Crystals of two elements: calculated elastic constant C11, elastic constant C44 and longitudinal speed of sound

For 8 crystals of two elements, the elastic constant C11, elastic constant C44 and longitudinal speed of sound given below were computed with UPET 0.3.1 at the PET-OMAD-S level.

\begin{tabular}{lrrr}
\hline
crystal & C11 (GPa) & C44 (GPa) & longitudinal speed of sound (km/s) \\
\hline
SiC3 (P-4m2) & 618 & 283.05 & 13.3 \\
TaCo3 (Cu3Au type) & 381 & 191.75 & 5.9 \\
SiP2 (Pa-3) & 205 & 73.55 & 8.0 \\
Si13Sn (R3) & 150 & 41.09 & 7.2 \\
LiAg2 (CdI2 type) & 134 & 23.18 & 3.8 \\
Si5Ge3 (P-43m) & 125 & 58.62 & 6.3 \\
YNb (WC type) & 97 & 20.00 & 3.9 \\
LaMg3 (Fm-3m) & 46 & 28.30 & 4.1 \\
\hline
\end{tabular}

The longitudinal speed of sound ranges from 3.8 km/s for LiAg2 to 13.3 km/s for SiC3. Crystals with a higher longitudinal speed of sound tend to have a higher elastic constant C44. One departure from the trend concerns Si13Sn and TaCo3: the longitudinal speed of sound of Si13Sn is higher (7.2 km/s versus 5.9 km/s), yet its elastic constant C44 (41.09 GPa) is lower than that of TaCo3 (191.75 GPa).